Calculated minimum direct gaps of crystals of space group P4/mmm that contain oxygen

Listed here are 13 crystals of space group P4/mmm that contain oxygen with their minimum direct gaps, calculated at the revPBE level using PySCF. All structures had first been relaxed using PBE. The column of mean atomic masses is derived from the formulas alone.

| crystal | minimum direct gap (eV) | mean atomic mass (u) |
|---|---|---|
| BaSrZr2O6 | 3.5 | 50.3 |
| BaZr2PbO6 | 3.4 | 62.3 |
| Sr2TiSnO6 | 2.3 | 43.8 |
| Sr2ZrTiO6 | 2.1 | 41.0 |
| Na6IBrO2 | 2.0 | 37.7 |
| Ba2ZrTiO6 | 2.0 | 51.0 |
| Ca2ZrTiO6 | 2.0 | 31.5 |
| TiGe2SnO6 | 1.9 | 40.8 |
| TiSnPb2O6 | 1.8 | 67.7 |
| Ba2TiSnO6 | 1.7 | 53.7 |
| ZrTiPb2O6 | 1.6 | 64.9 |
| Ba2NbInO6 | 1.5 | 57.8 |
| LiGaO2 | 0.8 | 27.2 |

BaSrZr2O6 has the largest minimum direct gap in the table, at 3.5 eV, while LiGaO2 has the smallest, at 0.8 eV. The minimum direct gap does not follow the mean atomic mass in any evident way here. The mean atomic mass does not separate BaSrZr2O6 and Ba2ZrTiO6 (50.3 u against 51.0 u), but the minimum direct gap does, at 3.5 eV and 2.0 eV. Of the crystals in the table, 3 contain strontium. Their mean minimum direct gap is 2.6 eV, compared with 1.9 eV for the remaining ones. For Ca2ZrTiO6 2.0 eV, Sr2ZrTiO6 2.1 eV, Ba2ZrTiO6 2.0 eV, which varies only one element down a group of the periodic table, the minimum direct gap changes direction along the way.

Such calculations cannot establish that all of these crystals can be made. Some of them have only been described on paper.